The following table contains calculated values of density, formation energy and mean nearest-neighbour distance for 9 crystals of space group Pmm2. The calculations were carried out in SIESTA with PBE. No calculation is needed for the mean atomic mass, since it follows from the formula of each crystal.

```
crystal	density (g/cm³)	formation energy (eV/atom)	mean nearest-neighbour distance (Å)	mean atomic mass (u)
RbCd3HgAs3	6.4	-0.234	2.897	106
TaCrN2	11.3	-0.973	2.134	65
In3Au2Pd2Sn	10.8	-0.309	2.828	134
In3Au3Sb2	9.3	0.012	2.815	147
Nb3Co2NiRu6	10.5	-0.162	2.671	88
VCrN2	6.5	-1.095	2.041	33
NbCrN2	7.5	-0.967	2.124	43
TaNbCN	11.0	-0.847	2.238	75
NiPdSi2	7.0	-0.441	2.374	55
```

The largest mean nearest-neighbour distance in the table is found for RbCd3HgAs3 (2.897 Å), and the smallest mean nearest-neighbour distance for VCrN2 (2.041 Å). When the crystals are compared in pairs, the one with the higher mean atomic mass usually also has the larger mean nearest-neighbour distance. The trend does not hold everywhere. Compared with RbCd3HgAs3, In3Au3Sb2 has a higher mean atomic mass (147 u against 106 u), but its mean nearest-neighbour distance is smaller (2.815 Å against 2.897 Å). The series VCrN2 2.041 Å, NbCrN2 2.124 Å, TaCrN2 2.134 Å shows what happens when one element is moved down its group of the periodic table: the mean nearest-neighbour distance increases at every step.